Data set of crystals that contain zinc with effective electron mass, effective hole mass and volume per atom

Each row holds one of 13 crystals that contain zinc, together with its effective electron mass, effective hole mass and volume per atom. The values come from PBEsol calculations run in VASP.

| crystal | structure | electron mass (mₑ) | hole mass (mₑ) | volume per atom (Å³) |
|---|---|---|---|---|
| Mg3Zn2O5 | Immm | 0.29 | 1.5 | 9.505 |
| ZnIn2Se2S2 | Cmm2 | 0.14 | 0.3 | 24.968 |
| MnZnCdS3 | Imm2 | 0.33 | 0.3 | 21.585 |
| ZnBeCdTe3 | Cc | 0.12 | 0.2 | 27.669 |
| ScZn4AlO7 | P6_3/mmc | 0.28 | 1.2 | 11.293 |
| MgZn2CdTe4 | P3m1 | 0.09 | 0.2 | 30.811 |
| Zn3AlGaO6 | R3m | 0.22 | 1.1 | 10.866 |
| Mg2Zn5CdO8 | Cm | 0.18 | 0.7 | 12.355 |
| Zn6Se5S | Cm | 0.11 | 0.3 | 21.866 |
| Zn2Cd2Te2SeS | Amm2 | 0.07 | 0.2 | 27.077 |
| CaZnCdO3 | P3m1 | 0.20 | 0.6 | 15.099 |
| ZnCd6HgSe8 | P1 | 0.04 | 0.1 | 27.534 |
| Y4ZnN4O | P-43m | 0.40 | 0.8 | 14.443 |

Across the table, a smaller volume per atom is mostly found in crystals whose effective hole mass is larger. Against this tendency, MgZn2CdTe4 has a larger effective hole mass than ZnCd6HgSe8 (0.2 mₑ against 0.1 mₑ) but a larger volume per atom (30.811 Å³ against 27.534 Å³). For the crystals that contain oxygen, 6 in number, the mean volume per atom is 12.260 Å³. The rest come to 25.930 Å³.